# Surface energy and density of states near the Fermi level in a set of films with (001) faces

I used FLEUR with PBE to calculate the surface energy and density of states near the Fermi level of 9 films with (001) faces, and the table lists the results.

```
crystal    crystal structure    film  surface energy (J/m²)  DOS within 0.2 eV of the Fermi level (states/eV per atom)
TaB(001)           rock salt  11.5 Å                  2.181                                                      0.235
AlNi(001)              P2_13  11.6 Å                  1.783                                                      0.341
Pd(001)                  fcc   3.9 Å                  1.548                                                      2.178
NbC(001)           rock salt   6.7 Å                  1.429                                                      0.406
TiN(001)           rock salt   6.4 Å                  1.240                                                      0.403
Au(001)                  bcc  14.9 Å                  1.019                                                      0.292
Ag(001)                  fcc  12.4 Å                  0.808                                                      0.273
LuBi(001)          rock salt  15.6 Å                  0.472                                                      0.138
S(001)                  Cmmm  15.5 Å                  0.015                                                      0.526
```

Across this set, the density of states near the Fermi level gives no reliable indication of the surface energy. Of the crystals in the table, Pd(001) has the highest density of states near the Fermi level (2.178 states/eV per atom) and LuBi(001) the lowest (0.138 states/eV per atom).